Below: volume per atom, density and formation energy for 13 crystals of two elements, as calculated with PET-OMAD-S in UPET 0.3.1. The mean atomic mass in the table was not calculated in these runs. It follows from the formula.

```
crystal             volume per atom (Å³)  density (g/cm³)  mean atomic mass (u)  formation energy (eV/atom)
TaAl (R-3m)                       16.795             10.3                   104                     −0.0877
CuH (wurtzite)                     7.694              7.0                    32                      0.0770
PdIr (Pmmm)                       14.236             17.4                   149                      0.0466
In3Ru (P4_2/mnm)                  22.009              8.4                   111                     −0.1482
Al3Cu2 (P-3m1)                    14.491              4.8                    42                     −0.1661
Ca3Ag (Cu3Au type)                30.805              3.1                    57                     −0.0176
AlGa (CsCl type)                  17.082              4.7                    48                      0.0760
LuBr2 (fluorite)                  26.140              7.1                   112                     −1.2830
Ge5As3 (P4/mmm)                   19.070              6.4                    73                      0.1043
NbW (Cmme)                        16.559             13.9                   138                     −0.0120
Nb2C (Fd-3m)                      13.960              7.8                    66                     −0.4876
Ti3In (P6_3/mmc)                  17.463              6.1                    65                     −0.1736
NbMo3 (Cmmm)                      15.813             10.0                    95                     −0.0370
```

Comparing the volume per atom with the formation energy gave no clear pattern for this set. Ge5As3 came out with the highest formation energy (0.1043 eV/atom), while LuBr2 had the lowest formation energy (−1.2830 eV/atom).